Summary of densities of states near the Fermi level for crystals that contain tungsten

The table lists the densities of states near the Fermi level of 10 crystals that contain tungsten, calculated with PBEsol in CP2K 2026.2. Structures relaxed previously with PBE were used for these calculations. The mean atomic mass follows directly from the formula of each crystal and is not a calculated result.

```
crystal            DOS within 0.2 eV of the Fermi level (states/eV per atom)  mean atomic mass (u)
VWCN (Pmm2)                                                              0.1                  65.2
WSiC2 (R3m)                                                              0.4                  59.0
TiWO4 (Cmmm)                                                             0.6                  49.3
VWCN (R3m)                                                               0.4                  65.2
AlRuW (P3m1)                                                             0.7                 104.0
AlWN2 (P6_3/mmc)                                                         0.3                  59.7
TaW2MoN4 (P3m1)                                                          0.3                  87.6
W5Mo (Cmmm)                                                              0.5                 169.2
Al5CuWMo (P4/mmm)                                                        0.1                  59.8
W3Si4Ge2 (C2/m)                                                          0.2                  89.9
```

A clear connection between the density of states near the Fermi level and the mean atomic mass is not apparent in these data.

Some of the crystals considered exist only on paper. Calculations of this kind do not settle whether all of them can be made.